# Single layers: density of states near the Fermi level and work function

The table lists 11 single layers with their density of states near the Fermi level and work function, calculated with PBEsol in Quantum ESPRESSO.

```
crystal	DOS within 0.2 eV of the Fermi level (states/eV per atom)	work function (eV)
SnCl5	0.75	6.89
SnTe5	0.43	4.96
ZrHfNb2Se8	0.44	5.05
ZrSnSe4	0.20	5.83
NbNiSe4	0.38	5.11
SnP5	0.36	4.88
VMoTe4	0.67	4.95
TiMoSe4	0.59	5.04
ZrHfBi2ICl	0.51	4.38
TaNbO4	0.55	6.92
Ga2Te2Se	0.38	5.08
```

The density of states near the Fermi level of SnCl5, 0.75 states/eV per atom, is the highest density of states near the Fermi level in the table. At the other end stands ZrSnSe4 with 0.20 states/eV per atom. In this set, the density of states near the Fermi level and the work function appear unrelated.